# Calculated density and volume per atom of crystals of space group R-3

The table lists the calculated density and volume per atom of 11 crystals of space group R-3, obtained with CHGNet 0.3.0 in the chgnet package. The mean atomic mass is not computed but derived from the chemical formula.

| crystal | density (g/cm³) | volume per atom (Å³) | mean atomic mass (u) |
|---|---|---|---|
| La2NiHgO6 | 7.951 | 13.222 | 63 |
| In6TeO12 | 6.890 | 12.793 | 53 |
| CoSnO3 | 6.383 | 11.740 | 45 |
| La2ScAlO6 | 6.004 | 12.328 | 45 |
| CuGeO3 | 5.996 | 10.201 | 37 |
| Na2VOsO6 | 5.788 | 10.992 | 38 |
| MnGeO3 | 5.326 | 10.948 | 35 |
| Mn3TeO6 | 5.120 | 12.597 | 39 |
| NaSbO3 | 4.717 | 13.570 | 39 |
| CuMoF6 | 4.104 | 13.832 | 34 |
| Al2O3 | 3.678 | 9.208 | 20 |

A higher mean atomic mass mostly goes with a higher density. Mn3TeO6 runs against this tendency: its mean atomic mass is higher than that of CuGeO3 (39 u vs. 37 u), but its density is lower (5.120 g/cm³ vs. 5.996 g/cm³). The lower density of Mn3TeO6 relative to CuGeO3, despite heavier atoms, follows from its larger volume per atom: 12.597 Å³ for Mn3TeO6 and 10.201 Å³ for CuGeO3. The same holds for NaSbO3 and MnGeO3: although the mean atomic mass of NaSbO3 (39 u) is higher than that of MnGeO3 (35 u), the density of NaSbO3 (4.717 g/cm³) is lower than that of MnGeO3 (5.326 g/cm³). Although the atoms of NaSbO3 are heavier than those of MnGeO3, they occupy more room (13.570 Å³ against 10.948 Å³ per atom), which makes NaSbO3 the less dense of the two. La2NiHgO6 has the highest density in the table (7.951 g/cm³), and Al2O3 has the lowest density (3.678 g/cm³). Calculations of this kind do not establish that each of these crystals can be prepared, and some are purely hypothetical.